# Crystals that contain platinum and their calculated maximum zone-centre phonon frequency without LO shift and shear modulus

We calculated the maximum zone-centre phonon frequency without LO shift and shear modulus of 8 crystals that contain platinum using PET-OMat-S as implemented in UPET, and the results are collected in the following table.

```
crystal,structure,"max. phonon at Γ, no LO shift (cm⁻¹)",shear modulus (GPa)
Pd4Pt2SiGe2,Pm,323.02,41.1
Fe2Pt2SnSb,R3m,176.46,26.4
Fe2CoPt,Immm,257.38,56.6
NiPdPtRu,Pmmm,215.71,88.6
Cu6PtRh,P-6m2,240.35,51.5
Ti2PtSi2,P4/mbm,474.27,90.0
Ni3Pt2Ru3,P4mm,231.95,122.4
Ni2CuPt,P-6m2,263.09,72.7
```

The shear modulus does not follow the maximum zone-centre phonon frequency without LO shift in any evident way across this set. The maximum zone-centre phonon frequency without LO shift ranges from 176.46 cm⁻¹ for Fe2Pt2SnSb to 474.27 cm⁻¹ for Ti2PtSi2.